For 7 crystals of two elements, the net spin moments per atom were calculated with LDA, using Quantum ESPRESSO, and are summarised in the table. Relaxation of the structures had been carried out beforehand with rev-vdW-DF2. The column of mean atomic mass is derived from the chemical formula alone.

```
crystal  structure  net moment per atom (μB)  mean atomic mass (u)
MnCl2         R-3m                       1.7                 41.95
CrBr2       rutile                       1.3                 70.60
CrS2     CdI2 type                       0.7                 38.71
NiCl2         R-3m                       0.7                 43.20
NiBr2    CdI2 type                       0.7                 72.83
MoTe2         Pa-3                       0.6                117.05
NiI2     CdI2 type                       0.0                104.16
```

The largest net spin moment per atom in the table is found for MnCl2 (1.7 μB), the smallest for NiI2 (0.0 μB). Crystals with a higher mean atomic mass tend to have a smaller net spin moment per atom, though not without exceptions. One departure from this is found for CrBr2 compared with CrS2. The mean atomic mass is higher for CrBr2 (70.60 u against 38.71 u), but the net spin moment per atom is larger (1.3 μB against 0.7 μB). If the table is divided, the 3 crystals that contain nickel give a mean net spin moment per atom of 0.5 μB, and the others give 1.1 μB.